SIESTA 5.4.2 was used with PBE to calculate the band gap, ionisation energy and electron affinity of 13 films that contain nitrogen. The table gives the results.

| crystal | crystal structure | film | band gap (eV) | ionisation energy (eV) | electron affinity (eV) |
|---|---|---|---|---|---|
| Ge2N2O(110) | Imm2 | 11.8 Å | 1.68 | 6.7 | 5.02 |
| Si2GeN4(010) | P2_1/m | 7.5 Å | 0.87 | 5.7 | 4.80 |
| BN(110) | zinc blende | 9.0 Å | 2.30 | 6.7 | 4.38 |
| Ga2AsN(11-20) | P3m1 | 7.3 Å | 0.59 | 4.9 | 4.32 |
| InN(110) | zinc blende | 3.5 Å | 1.30 | 5.4 | 4.10 |
| Al2Ga2PN3(110) | Fmm2 | 11.9 Å | 0.93 | 4.4 | 3.47 |
| Sc2AlN3(10-10) | P-3m1 | 5.4 Å | 1.83 | 4.8 | 2.93 |
| YScInN3(11-20) | P3m1 | 5.0 Å | 0.43 | 3.3 | 2.87 |
| YScN2(110) | P4/mmm | 7.1 Å | 0.15 | 2.9 | 2.71 |
| MgTiN2(001) | Pnma | 10.7 Å | 1.22 | 3.8 | 2.56 |
| ScAlN2(11-20) | R-3m | 6.1 Å | 1.31 | 3.7 | 2.37 |
| Y2ScInN4(010) | Cm | 8.4 Å | 0.84 | 3.1 | 2.22 |
| YAl3N4(010) | Cm | 8.2 Å | 2.00 | 4.2 | 2.18 |

Crystals with a larger electron affinity mostly have a higher ionisation energy as well. YScN2(110) and YAl3N4(010) break the tendency. With 2.71 eV, the electron affinity of YScN2(110) is larger than the 2.18 eV of YAl3N4(010). Its ionisation energy, 2.9 eV, is lower than the 4.2 eV of YAl3N4(010). With 4.38 eV and 4.32 eV, the electron affinity of BN(110) and Ga2AsN(11-20) is nearly the same. The ionisation energy of BN(110) is 6.7 eV, that of Ga2AsN(11-20) is 4.9 eV.